### Table of volume per atom and net spin moment per atom for crystals that contain silver

Below are 11 crystals that contain silver. For each one, VASP calculations at the PBEsol level give the volume per atom and net spin moment per atom shown.

```
crystal	volume per atom (Å³)	net moment per atom (μB)
K2AgMoBr6 (Fm-3m)	30.070	0.3
LiGd3Ag4 (Im-3m)	22.256	2.8
EuAg5 (P6/mmm)	20.305	1.2
TiCrAgS4 (P2/m)	17.982	0.4
CrAgS2 (R3m)	17.420	0.8
LiMnAgS2 (I-4m2)	16.901	0.9
Ti3Ag5 (Amm2)	16.517	0.3
Co3Ag5PdSn3 (P3m1)	16.052	0.3
CoNi4AgSn2 (R3m)	13.417	0.1
Al6Co2NiCuAg2 (Pmm2)	13.141	0.1
ScV2AgO6 (I-42m)	10.201	0.2
```

Sort the table by net spin moment per atom, and the volume per atom mostly increases along with it. The tendency breaks for LiMnAgS2 and K2AgMoBr6. With 0.9 μB against 0.3 μB, the net spin moment per atom of LiMnAgS2 is larger, yet its volume per atom (16.901 Å³) is smaller than that of K2AgMoBr6 (30.070 Å³). If you average the volume per atom over the 3 crystals that contain cobalt, you get 14.203 Å³. For the remaining crystals you get 18.956 Å³. The volume per atom ranges from 10.201 Å³ for ScV2AgO6 up to 30.070 Å³ for K2AgMoBr6.